# Table of crystals of three elements with density, Debye temperature, Grüneisen parameter and longitudinal speed of sound

We calculated the density, Debye temperature, Grüneisen parameter and longitudinal speed of sound of 9 crystals of three elements. The method was PET-OMAD-S. The calculations ran in UPET.

```
crystal      structure  density (g/cm³)  elastic Debye temperature (K)  Grüneisen parameter at 300 K  longitudinal speed of sound (km/s)
ZrRuSb    half-Heusler            8.481                          210.6                          1.64                                 4.4
HfV2B6            R-3m            7.562                          871.5                          1.51                                 8.5
Li2AlPt          F-43m            7.287                          319.0                          1.49                                 4.3
Zn4Se3O          P-43m            5.545                          294.9                          0.81                                 4.6
CsRb2I3          P-3m1            4.425                          123.8                          1.70                                 2.2
MgZnO2            P3m1            4.256                          453.8                          0.52                                 6.5
BaMg2Si2        I4/mmm            3.459                          394.2                          1.30                                 5.4
Rb4Br3Cl         Pm-3m            3.291                          146.5                          1.77                                 2.7
AlB3P4            P3m1            2.842                          759.2                          0.11                                 9.2
```

As a rule, a higher longitudinal speed of sound goes with a smaller Grüneisen parameter in this table. An exception is HfV2B6. Its longitudinal speed of sound of 8.5 km/s is higher than the 4.6 km/s of Zn4Se3O. Its Grüneisen parameter of 1.51 is larger than the 0.81 of Zn4Se3O.